## Net spin moment per atom, degree of spin polarisation near the Fermi level and density of states near the Fermi level of crystals with the fluorite structure, calculated

The table below lists net spin moment per atom, degree of spin polarisation near the Fermi level and density of states near the Fermi level for 9 crystals with the fluorite structure. All values were calculated with r2SCAN in VASP.

| crystal | net moment per atom (μB) | degree of spin polarisation (%) | DOS within 0.2 eV of the Fermi level (states/eV per atom) |
|---|---|---|---|
| CrH2 | 1.1 | 24.6 | 0.29 |
| CrSi2 | 1.1 | 3.2 | 0.38 |
| CoCu2 | 0.7 | 22.4 | 0.39 |
| TbH2 | 2.0 | 48.7 | 0.42 |
| MnAl2 | 1.1 | 10.9 | 0.42 |
| NiPt2 | 0.7 | 37.5 | 0.70 |
| VCl2 | 1.0 | 100.0 | 0.86 |
| CoRh2 | 1.4 | 35.1 | 1.01 |
| ErH2 | 0.9 | 89.6 | 2.18 |

VCl2 has the highest degree of spin polarisation near the Fermi level in the table, at 100.0 %. CrSi2 has the lowest, at 3.2 %. The trend is positive. Crystals whose degree of spin polarisation near the Fermi level is higher usually show a higher density of states near the Fermi level. The trend fails for CrH2 and MnAl2. Of the two, CrH2 has the higher degree of spin polarisation near the Fermi level, at 24.6 % against 10.9 %. Yet its density of states near the Fermi level of 0.29 states/eV per atom is lower than the 0.42 states/eV per atom of MnAl2.